The following table gives density of states near the Fermi level, maximum atomic spin moment, degree of spin polarisation near the Fermi level and mean nearest-neighbour distance for each of 10 crystals of space group Amm2, as calculated at the PBEsol level in VASP.

<table>
<tr><th>crystal</th><th>DOS within 0.2 eV of the Fermi level (states/eV per atom)</th><th>max. spin moment of an atom (μB)</th><th>degree of spin polarisation (%)</th><th>mean nearest-neighbour distance (Å)</th></tr>
<tr><td>Co4NiRu3</td><td>1.192</td><td>1.42</td><td>4.7</td><td>2.4883</td></tr>
<tr><td>CoPd3Ge2</td><td>0.916</td><td>1.44</td><td>51.5</td><td>2.4848</td></tr>
<tr><td>TaMnH</td><td>0.485</td><td>1.55</td><td>17.4</td><td>1.8636</td></tr>
<tr><td>Mn5FeSn2</td><td>0.808</td><td>1.64</td><td>19.2</td><td>2.4819</td></tr>
<tr><td>CoNi2Pd3</td><td>1.482</td><td>1.99</td><td>78.4</td><td>2.5408</td></tr>
<tr><td>GaFe4Os2Sn</td><td>0.968</td><td>2.23</td><td>14.9</td><td>2.5202</td></tr>
<tr><td>FeCo</td><td>0.936</td><td>2.61</td><td>60.8</td><td>2.4040</td></tr>
<tr><td>CrW2CO2</td><td>0.562</td><td>2.81</td><td>23.0</td><td>2.1519</td></tr>
<tr><td>Fe2Ni4PdPt</td><td>0.831</td><td>2.96</td><td>61.6</td><td>2.4804</td></tr>
<tr><td>Mn2Fe2Ni3Pt</td><td>1.020</td><td>3.07</td><td>18.3</td><td>2.4954</td></tr>
</table>

The highest density of states near the Fermi level in the table belongs to CoNi2Pd3, at 1.482 states/eV per atom, and the lowest to TaMnH, at 0.485 states/eV per atom. When the crystals are compared pairwise, the one with the larger mean nearest-neighbour distance mostly has the higher density of states near the Fermi level too. Not every pair follows the rule. For Mn5FeSn2 the mean nearest-neighbour distance is 2.4819 Å and for FeCo it is 2.4040 Å, yet the density of states near the Fermi level of Mn5FeSn2 (0.808 states/eV per atom) is lower than that of FeCo (0.936 states/eV per atom). Crystals that contain cobalt, of which there are 4, show a mean density of states near the Fermi level of 1.131 states/eV per atom, while the other crystals average 0.779 states/eV per atom. The mean nearest-neighbour distance is almost equal for CoNi2Pd3 (2.5408 Å) and GaFe4Os2Sn (2.5202 Å), whereas the density of states near the Fermi level is 1.482 states/eV per atom for the former and 0.968 states/eV per atom for the latter.

The results here do not indicate whether every crystal listed can be made. Several may exist only on paper.